Point defects in crystals that contain aluminium: density of states near the Fermi level and distance to the site's neighbours

Calculations with PBEsol in Quantum ESPRESSO provide the density of states near the Fermi level and distance to the site's neighbours of the 11 point defects in crystals that contain aluminium shown in the table below.

\begin{tabular}{lrrrr}
\hline
crystal & crystal structure & defect & DOS within 0.4 eV of the Fermi level (states/eV per atom) & mean distance to neighbours (Å) \\
\hline
AlGa2Sb2P & P3m1 & Se-doped, cell of 24 atoms & 0.18 & 2.5770 \\
Al7Co & P-6m2 & Cu-doped, cell of 32 atoms & 0.45 & 2.4794 \\
Al4CoNi3 & R-3m & Mn-doped, cell of 32 atoms & 0.55 & 2.4718 \\
Zr2Al4C5 & R-3m & 25\% Sn & 0.11 & 2.1913 \\
Mn2AlB2 & Cmmm & Co-doped, cell of 25 atoms & 0.58 & 2.1307 \\
Ti3AlC & Pm-3m & 25\% Pb & 0.77 & 2.9772 \\
Ti2AlCu & Cmmm & 6.25\% Zr & 0.96 & 2.8156 \\
TiTa7Al2C6 & P3m1 & 5.56\% N & 0.28 & 2.1904 \\
Al3Ni2Pt & Cmmm & 16.7\% Ga & 0.38 & 2.7164 \\
Nb6AlAs & Pm-3 & Ge-doped, cell of 32 atoms & 1.03 & 2.8579 \\
AlPtMo6 & Pm-3 & Ge-doped, cell of 32 atoms & 0.63 & 2.7492 \\
\hline
\end{tabular}

Within this set, the largest distance to the site's neighbours belongs to Ti3AlC with 25% Pb (2.9772 Å), while the smallest distance to the site's neighbours is found for Co-doped Mn2AlB2 (2.1307 Å). In general, the density of states near the Fermi level increases with the distance to the site's neighbours, although the correspondence is not strict. Se-doped AlGa2Sb2P departs from this tendency. Its distance to the site's neighbours is larger than that of Co-doped Mn2AlB2 (2.5770 Å against 2.1307 Å), yet its density of states near the Fermi level is lower (0.18 states/eV per atom against 0.58 states/eV per atom).